Here we compare mean nearest-neighbour distance and shear modulus for 12 crystals of space group Pmm2. The values come from calculations with SevenNet-0, run in SevenNet.

| crystal | mean nearest-neighbour distance (Å) | shear modulus (GPa) |
|---|---|---|
| TiMoN2 | 2.151 | 119.8 |
| HfMoN2 | 2.214 | 112.0 |
| ZrMoN2 | 2.228 | 108.4 |
| BaZr2PbO6 | 2.207 | 62.4 |
| KLaZr2O6 | 2.203 | 58.2 |
| FeCoNi2PdPt3 | 2.565 | 56.8 |
| Fe3Co4Pd4Pt | 2.610 | 49.3 |
| Fe2Co2Ni3Pt | 2.495 | 49.0 |
| In2AsP | 2.601 | 22.4 |
| Al2In2SbAs2P | 2.533 | 21.7 |
| MgHf2Ti | 3.025 | 19.3 |
| ZnHg2PbTe4 | 2.816 | 7.3 |

The highest shear modulus belongs to TiMoN2 (119.8 GPa). The lowest shear modulus belongs to ZnHg2PbTe4 (7.3 GPa). There is a tendency here. Crystals with a larger mean nearest-neighbour distance mostly show a lower shear modulus. Not every crystal fits. Fe3Co4Pd4Pt has a larger mean nearest-neighbour distance than Al2In2SbAs2P (2.610 Å against 2.533 Å), but a higher shear modulus (49.3 GPa against 21.7 GPa). HfMoN2 and KLaZr2O6 also break the pattern. HfMoN2 has the larger mean nearest-neighbour distance, 2.214 Å against 2.203 Å. Yet its shear modulus is higher: 112.0 GPa against 58.2 GPa. In the series TiMoN2 119.8 GPa, ZrMoN2 108.4 GPa, HfMoN2 112.0 GPa, only one element is replaced, down the same group. The shear modulus goes up at some steps and down at others. Group the crystals by whether they contain molybdenum. There are 3 that do, with a mean shear modulus of 113.4 GPa. The others have a mean of 38.5 GPa. A similar mean nearest-neighbour distance does not mean a similar shear modulus. ZrMoN2 and KLaZr2O6 show this: 2.228 Å and 2.203 Å, but 108.4 GPa and 58.2 GPa.